Listed are 8 crystals that contain bromine together with their minimum direct gaps. The values were calculated in GPAW with PBEsol. The structural parameters on which these values rest were obtained in an earlier relaxation with PBE+D3(BJ). No calculation enters the mean atomic mass, which is determined by the formula of each crystal.

| crystal | minimum direct gap (eV) | mean atomic mass (u) |
|---|---|---|
| SbSBr (Pnma) | 1.72 | 77.91 |
| ZrAsBr (P3m1) | 1.57 | 82.02 |
| TiBr2F2 (Cmmm) | 0.64 | 49.13 |
| TiH2Br2 (Cmmm) | 0.61 | 41.94 |
| Ga2SbBr (Cm) | 0.61 | 85.28 |
| Ti2BrN2F (Pmm2) | 0.56 | 37.11 |
| TiBr2Cl2 (Cmmm) | 0.44 | 55.71 |
| In2SbBr (Cm) | 0.38 | 107.83 |

Comparing the mean atomic mass with the minimum direct gap across the table reveals no evident trend.